### Crystals that contain molybdenum: mean nearest-neighbour distance, formation energy and density

The table lists the mean nearest-neighbour distance, formation energy and density of 9 crystals that contain molybdenum. The values were calculated with PBEsol in VASP. The mean atomic mass was not computed in the calculations. It is derived from the formula.

| crystal | structure | mean nearest-neighbour distance (Å) | mean atomic mass (u) | formation energy (eV/atom) | density (g/cm³) |
|---|---|---|---|---|---|
| W4Mo3 | I4mm | 2.6415 | 146 | 0.37 | 15.26 |
| Ga2Mo3 | P4/mbm | 2.5187 | 85 | 0.04 | 9.52 |
| NbMo | Cmm2 | 2.7254 | 94 | −0.07 | 9.62 |
| TaWMoN3 | Amm2 | 2.1737 | 84 | −0.74 | 13.60 |
| HfWMo2N4 | P3m1 | 2.1764 | 76 | −0.80 | 12.37 |
| ZrHf2MoN4 | P-6m2 | 2.2360 | 75 | −1.30 | 10.95 |
| CrMoO6 | P4mm | 1.7100 | 30 | −1.75 | 3.77 |
| LiMoO3 | R-3c | 1.9570 | 30 | −2.14 | 4.88 |
| WMoSi2O8 | Immm | 1.8137 | 39 | −2.35 | 6.86 |

The table shows a tendency. The higher the mean atomic mass, the higher the formation energy, in most cases. WMoSi2O8 and CrMoO6 are an exception. WMoSi2O8 has the higher mean atomic mass (39 u against 30 u). Yet its formation energy is lower, at −2.35 eV/atom against −1.75 eV/atom. Averaged over the 3 crystals that contain oxygen, the formation energy is −2.08 eV/atom. Averaged over the others, it is −0.42 eV/atom.